For 8 crystals of three elements, the band gap and effective electron mass were calculated with mBJ using VASP, and the table gives the results. The crystal structures were relaxed beforehand with PBEsol. Unlike the other columns, the mean atomic mass follows directly from the formula.

```
crystal   structure  band gap (eV)  electron mass (mₑ)  mean atomic mass (u)
Al2GaSb3       Imm2          1.361                0.20                    81
Si5SnC6          Cm          1.814                0.32                    28
Mg2SeS         R-3m          3.005                0.36                    40
Ge2SiN4      P2_1/m          4.307                0.37                    33
MgGeO3         C2/m          4.835                0.45                    29
Na3LiO2       Pn-3m          5.282                0.57                    18
SrCN2          R-3m          5.535                0.87                    32
K3Ca2Cl7     I4/mmm          6.708                1.02                    37
```

K3Ca2Cl7 has the largest effective electron mass, 1.02 mₑ, while Al2GaSb3 has the smallest, 0.20 mₑ. There is no exception: the effective electron mass and the band gap put the crystals in the same order.